Point defects in crystals that contain oxygen: maximum gap near the Fermi level and maximum atomic spin moment

Here are 12 point defects in crystals that contain oxygen, and for each one we've got the maximum gap near the Fermi level and maximum atomic spin moment, computed with PBEsol using Quantum ESPRESSO 7.5.

| crystal | crystal structure | defect | max. gap near the Fermi level (eV) | max. spin moment of an atom (μB) |
|---|---|---|---|---|
| Li3VO4 | Pmn2_1 | Cu interstitial, cell of 33 atoms | 1.94 | 0.255 |
| GeO2 | P4_12_12 | Sb-doped, cell of 24 atoms | 1.56 | 0.212 |
| NaCaSiHO4 | P2_1 | Na vacancy, cell of 31 atoms | 4.62 | 0.074 |
| ZrTiMn2O6 | R3 | Mn-on-Ti antisite, cell of 40 atoms | 0.59 | 3.945 |
| La3ScO6 | Amm2 | 16.7% F | 3.09 | 0.093 |
| SiO2 | P4_12_12 | 25% B | 5.53 | 0.159 |
| ZnCdSiGeO6 | R3 | Ga-doped, cell of 40 atoms | 2.34 | 0.077 |
| Ba3Hf2SnO9 | P4/mmm | 11.1% N | 2.01 | 0.620 |
| AlGaO3 | R-3 | Hg-doped, cell of 40 atoms | 2.86 | 0.178 |
| ScNbO4 | P2/c | Sc interstitial, cell of 25 atoms | 2.37 | 0.177 |
| NbInO4 | P2/c | W-doped, cell of 24 atoms | 3.06 | 0.216 |
| NbVO5 | Cc | V vacancy, cell of 27 atoms | 0.89 | 1.221 |

Maximum gap near the Fermi level and maximum atomic spin moment mostly pull in opposite directions in this table. One exception is W-doped NbInO4 against Ga-doped ZnCdSiGeO6: W-doped NbInO4 has the larger maximum gap near the Fermi level (3.06 eV versus 2.34 eV), but its maximum atomic spin moment is larger, 0.216 μB versus 0.077 μB. The range of maximum gap near the Fermi level runs from 0.59 eV for the Mn-on-Ti antisite in ZrTiMn2O6 up to 5.53 eV for SiO2 with 25% B.